For 10 crystals that contain platinum we list here the density of states near the Fermi level, maximum atomic spin moment and Fermi velocity, which were obtained from calculations with PBEsol, carried out in VASP 6.6.1. All structures had first been relaxed with PBE, and the present calculations were carried out on these relaxed structures. Unlike the other columns, the mean atomic mass requires no calculation of this kind, since it is fixed by the formula alone.

| crystal | structure | DOS within 0.2 eV of the Fermi level (states/eV per atom) | max. spin moment of an atom (μB) | mean Fermi velocity (×10⁵ m/s) | mean atomic mass (u) |
|---|---|---|---|---|---|
| MnAlPtSn | F-43m | 0.6 | 3.6 | 3.1 | 99 |
| FeCoNiPt | Pmmm | 0.8 | 2.9 | 3.6 | 92 |
| MnPt3 | Cu3Au type | 0.8 | 3.8 | 4.0 | 160 |
| CoNiPt | Imm2 | 1.0 | 1.9 | 3.1 | 104 |
| MnCoPdPt | Pmmm | 1.2 | 3.5 | 2.8 | 104 |
| CoNiPt2 | Pmmm | 1.2 | 2.0 | 3.1 | 127 |
| CoAgPdPt | Pmmm | 1.4 | 2.1 | 2.5 | 117 |
| CoNiPdPt | Pmmm | 1.5 | 2.0 | 2.7 | 105 |
| CoPdPtRu | Pmmm | 1.5 | 1.8 | 3.0 | 115 |
| Ni2PdPt | Pmmm | 1.6 | 0.8 | 2.4 | 105 |

Comparing the density of states near the Fermi level with the maximum atomic spin moment, one finds that a higher density of states near the Fermi level goes with a smaller maximum atomic spin moment in most of the table. Compare CoAgPdPt and CoNiPt. Although the density of states near the Fermi level of CoAgPdPt is higher (1.4 states/eV per atom against 1.0 states/eV per atom), its maximum atomic spin moment (2.1 μB) is larger than the 1.9 μB of CoNiPt. Among the 3 crystals that contain manganese, the maximum atomic spin moment is 3.6 μB on average, while the remaining crystals give a mean of 1.9 μB.